The density of states near the Fermi level, density and lattice parameter a given here for 9 crystals of the CsCl type come from WC calculations in GPAW. The mean atomic mass is taken from the formula, not from any calculation.

```
crystal  DOS within 0.2 eV of the Fermi level (states/eV per atom)  density (g/cm³)   a (Å)  mean atomic mass (u)
ZnAu                                                          0.23             14.1  3.1402                   131
HgO                                                           0.49             13.7  2.9742                   108
TiPt                                                          1.38             13.0  3.1465                   121
NbCu                                                          0.66              8.8  3.0935                    78
TiMo                                                          1.72              7.8  3.1308                    72
TiCu                                                          0.86              6.5  3.0459                    56
InF                                                           0.05              6.4  3.2561                    67
YCu                                                           0.58              6.3  3.4265                    76
LiZn                                                          0.31              4.2  3.0530                    36
```

YCu has the largest lattice parameter a in the table (3.4265 Å), HgO the smallest lattice parameter a (2.9742 Å). The density shows no clear dependence on the lattice parameter a in these data. With almost equal lattice parameter a, 3.1465 Å for TiPt and 3.1308 Å for TiMo, the two differ clearly in density: 13.0 g/cm³ against 7.8 g/cm³.